Nickel-doped crystals that contain silicon, with calculated density of states near the Fermi level and change in volume per atom

For 10 nickel-doped crystals that contain silicon, the density of states near the Fermi level and change in volume per atom were calculated with r2SCAN, using the unnamed plane-wave code. The results are given in the following table.

| crystal | crystal structure | defect | DOS within 0.4 eV of the Fermi level (states/eV per atom) | change in volume (%) |
|---|---|---|---|---|
| IrRuSi2 | P4/mmm | Ni-doped, cell of 32 atoms | 0.535 | −1.1 |
| WSi2 | I4/mmm | Ni-doped, cell of 27 atoms | 0.152 | −0.6 |
| Ca5Si3 | I4/mcm | Ni-doped, cell of 32 atoms | 0.414 | −0.5 |
| Ti10Si3Ge3 | P-62m | Ni-doped, cell of 32 atoms | 0.721 | −0.3 |
| CaSi2 | R-3m | Ni-doped, −1.2% biaxial strain in the (0001) plane, cell of 48 atoms | 0.221 | −0.3 |
| FeCo2Si | Heusler | Ni-doped, cell of 32 atoms | 0.343 | −0.1 |
| W2MoSi6 | C2/m | Ni-doped, cell of 45 atoms | 0.258 | −0.1 |
| TiTaSi4 | F222 | Ni-doped, cell of 36 atoms | 0.320 | −0.1 |
| TiCoSi | P-62m | Ni-doped, cell of 27 atoms | 0.630 | 0.2 |
| CoPtSi4 | R-3m | Ni-doped, cell of 24 atoms | 0.161 | 0.5 |

A plot of the density of states near the Fermi level against the change in volume per atom for these crystals would show no clear trend. Of the crystals listed, 3 contain cobalt. Their mean change in volume per atom is 0.2 %, while that of the others is −0.4 %.